Below are minimum direct gap and effective hole mass for 7 sheets that contain sulfur. All numbers come from our own LDA calculations in GPAW with local orbitals. The structures come from an earlier relaxation with PBE+D3(BJ), a different method from the one used here.

| crystal | form | minimum direct gap (eV) | hole mass (mₑ) |
|---|---|---|---|
| HfS2 | 3 layers | 1.74 | 0.2 |
| PtSnS4 | single layer | 1.68 | 0.5 |
| WSeS | single layer | 1.84 | 0.5 |
| W3MoSe2S6 | single layer | 1.73 | 0.5 |
| PtSnSe2S2 | 3 layers | 0.80 | 0.6 |
| WMoS4 | 2 layers | 1.67 | 0.9 |
| Mo2TeSeS2 | 2 layers | 0.65 | 1.3 |

Among these crystals, WSeS shows the largest minimum direct gap (1.84 eV), while Mo2TeSeS2 shows the smallest (0.65 eV). The table shows the minimum direct gap mostly running against the effective hole mass: larger effective hole mass, smaller minimum direct gap. WSeS and HfS2 do not fit the tendency. With the larger effective hole mass (0.5 mₑ against 0.2 mₑ), WSeS still has the larger minimum direct gap (1.84 eV against 1.74 eV).